The table below gives the density of states near the Fermi level and work function of 6 films with (001) faces that contain iridium, calculated with r2SCAN in VASP 6.6.1. Prior to these calculations, all structures had been relaxed using PBEsol.

| crystal | crystal structure | film | DOS within 0.2 eV of the Fermi level (states/eV per atom) | work function (eV) |
|---|---|---|---|---|
| Ir(001) | fcc | 11.5 Å | 0.9 | 5.7 |
| Co2PtIr(001) | – | 9 Å, Ir at the surface | 0.9 | 5.1 |
| IrWO4(001) | P2_1/c | 5.2 Å | 0.6 | 6.1 |
| IrSi(001) | Pnma | 12.5 Å | 0.4 | 4.9 |
| Ni3IrSi4(001) | – | 9 Å, Ir at the surface | 0.4 | 4.9 |
| IrTe2(001) | C2/m | 8.8 Å | 0.3 | 4.6 |

Taken as a whole, the table suggests that a higher density of states near the Fermi level usually accompanies a larger work function. IrWO4(001) and Co2PtIr(001) illustrate an exception: the work function of IrWO4(001) (6.1 eV) is larger than that of Co2PtIr(001) (5.1 eV), but the density of states near the Fermi level of IrWO4(001) (0.6 states/eV per atom) is lower than that of Co2PtIr(001) (0.9 states/eV per atom).